## Crystals of three elements: calculated minimum direct gaps

Here we compare 19 crystals of three elements in terms of their minimum direct gaps. The values were computed with PBE0@PBE, using GPAW 26.7.0. These calculations start from structures previously relaxed with PBEsol. The mean atomic mass is included for reference. It comes from the formula, not from the calculations.

```
crystal                    mean atomic mass (u)  minimum direct gap (eV)
WMoO6 (P2_1/c)                               47                     2.36
K2SnO3 (Pnma)                                41                     4.73
AlPO4 (C222_1)                               20                     8.14
MgCd3O4 (Amm2)                               53                     2.35
LaN3O9 (C222_1)                              25                     3.19
Si3GeO8 (Cmmm)                               24                     6.70
BaHfS3 (P3m1)                                82                     3.29
LuTaO4 (Pmn2_1)                              70                     7.20
Si3CO8 (R3m)                                 19                     7.80
Cd3Te2S (I-4m2)                             104                     2.04
CaSO4 (F-43m)                                23                     7.45
Ca2PbO4 (Pbam)                               50                     3.73
CdSe4S (Pmn2_1)                              77                     2.12
Sn3CO8 (R3m)                                 41                     2.91
Zn2TeSe (P-4m2)                              84                     2.60
SrHfO3 (cubic perovskite)                    63                     6.57
In7As3P4 (Cm)                                82                     1.47
GaInP2 (P-4m2)                               62                     2.43
Si2CN4 (P2_1/m)                              18                     4.70
```

The minimum direct gap and the mean atomic mass broadly run against each other: where the minimum direct gap is larger, the mean atomic mass is usually lower. Compare LuTaO4 with LaN3O9. Although LuTaO4 has the larger minimum direct gap (7.20 eV versus 3.19 eV), its mean atomic mass of 70 u is higher than that of LaN3O9, which is 25 u.

The minimum direct gap is largest for AlPO4 (8.14 eV) and smallest for In7As3P4 (1.47 eV). With a minimum direct gap of 6.70 eV for Si3GeO8 and 6.57 eV for SrHfO3, the two crystals are close in this respect, but their mean atomic mass values of 24 u and 63 u are clearly apart. For the 12 crystals that contain oxygen, the minimum direct gap averages 5.26 eV. The other crystals in the table average 2.66 eV.